# Crystals that contain strontium, minimum direct gaps from calculation

Table contents: minimum direct gaps of 6 crystals that contain strontium, from rVV10 calculations performed with Quantum ESPRESSO. Crystal structures were relaxed beforehand with PBEsol. Mean atomic mass is determined by the formula and was not computed.

| crystal | structure | mean atomic mass (u) | minimum direct gap (eV) |
|---|---|---|---|
| SrWO4 | I4_1/a | 55.91 | 4.5 |
| Sr3ReH7 | P6_3/mmc | 41.47 | 0.7 |
| SrC2 | P-1 | 37.21 | 2.7 |
| SrTiO3 | Amm2 | 36.70 | 2.3 |
| KSrH3 | cubic perovskite | 25.95 | 1.8 |
| LiSrH3 | cubic perovskite | 19.52 | 3.0 |

No clear relation between minimum direct gap and mean atomic mass is apparent in this set. The minimum direct gap averages 1.8 eV over the 3 entries that contain hydrogen and 3.2 eV over all other entries. The largest minimum direct gap is found for SrWO4, the smallest minimum direct gap for Sr3ReH7.